Degree of spin polarisation near the Fermi level and maximum atomic spin moment for a set of crystals that contain chromium

For 17 crystals that contain chromium, the degree of spin polarisation near the Fermi level and maximum atomic spin moment were calculated with LDA, using CP2K 2026.2, and the results are collected in the following table. The crystal structures had been relaxed beforehand with PBEsol. Of the quantities listed, only the mean atomic mass is independent of the calculations, since it is fixed by the formula.

| crystal | structure | mean atomic mass (u) | degree of spin polarisation (%) | max. spin moment of an atom (μB) |
|---|---|---|---|---|
| CrPb2 | P6_422 | 155 | 0.29 | 4.24 |
| Cr2Te3 | R-3 | 97 | 81.55 | 3.45 |
| CrSn2 | P6_422 | 96 | 7.11 | 3.09 |
| Cr2SbAs | Pmn2_1 | 75 | 20.51 | 2.76 |
| LaCrAsO | P4/nmm | 70 | 31.49 | 2.46 |
| CrAs | Pnma | 63 | 0.76 | 2.51 |
| CrGe | P2_13 | 62 | 35.22 | 0.90 |
| CrGaCo2 | Heusler | 60 | 92.20 | 1.65 |
| Cr2Cu2AsP | P4mm | 56 | 2.47 | 2.83 |
| ZnCr4SnC2 | P-6m2 | 52 | 2.74 | 0.92 |
| CrGe2S3 | Immm | 49 | 99.82 | 3.93 |
| Y2Cr2S3O3 | P-4m2 | 43 | 92.68 | 2.85 |
| MnCrP2 | Pnnm | 42 | 2.32 | 1.04 |
| Ti2CrN3 | P-3m1 | 32 | 17.30 | 2.18 |
| TiCr3O6 | R3 | 30 | 99.23 | 2.76 |
| KCrF3 | cubic perovskite | 30 | 100.00 | 3.99 |
| ScCrH2 | Pmmm | 25 | 12.27 | 2.53 |

Within this set, the largest maximum atomic spin moment belongs to CrPb2 (4.24 μB), while the smallest maximum atomic spin moment is found for CrGe (0.90 μB). Within this set of crystals, the maximum atomic spin moment does not appear to depend on the degree of spin polarisation near the Fermi level in any systematic way.